**Crystals of two elements: calculated density, bulk modulus, Poisson's ratio and transverse speed of sound**

Table 1 gives calculated values of density, bulk modulus, Poisson's ratio and transverse speed of sound for 14 crystals of two elements. The calculations used PET-OMat-S and were run in UPET.

| crystal | structure | density (g/cm³) | bulk modulus (GPa) | Poisson's ratio | transverse speed of sound (km/s) |
|---|---|---|---|---|---|
| TlSe | I4/mcm | 7.74 | 20.1 | 0.330 | 1.00 |
| MgTe | R3m | 3.65 | 32.4 | 0.349 | 1.73 |
| Si9Ge | Cm | 2.61 | 84.3 | 0.217 | 4.74 |
| Si11Sn | C222 | 3.59 | 90.2 | 0.353 | 2.86 |
| La2O3 | P-4m2 | 5.73 | 91.2 | 0.286 | 2.82 |
| Zn3Pt2 | P6_3/mmc | 11.00 | 105.8 | 0.418 | 1.29 |
| Co3Ru | Cu3Au type | 10.01 | 111.9 | 0.138 | 3.27 |
| CoAu | P4/mmm | 14.58 | 152.1 | 0.358 | 1.81 |
| AgMo | P4/mmm | 10.35 | 162.6 | 0.372 | 2.09 |
| NbP | rock salt | 6.23 | 183.8 | 0.312 | 3.56 |
| AgMo3 | Pm-3n | 10.25 | 209.3 | 0.407 | 2.02 |
| Ni3Ru | R-3m | 9.82 | 217.8 | 0.298 | 3.22 |
| Ta2Pt | I4/mcm | 17.38 | 228.7 | 0.316 | 2.35 |
| ReMo2 | Fmmm | 13.46 | 276.5 | 0.327 | 2.84 |

Of the crystals listed, Si9Ge has the highest transverse speed of sound, at 4.74 km/s. The lowest transverse speed of sound belongs to TlSe, at 1.00 km/s. In most cases, a higher transverse speed of sound goes with a lower Poisson's ratio.

One exception concerns AgMo and TlSe. Of the two, AgMo has the higher transverse speed of sound, at 2.09 km/s compared with 1.00 km/s. Its Poisson's ratio of 0.372 is nevertheless higher than the 0.330 found for TlSe. Co3Ru and Ni3Ru have nearly the same transverse speed of sound, 3.27 km/s and 3.22 km/s. Their Poisson's ratios differ clearly, at 0.138 and 0.298.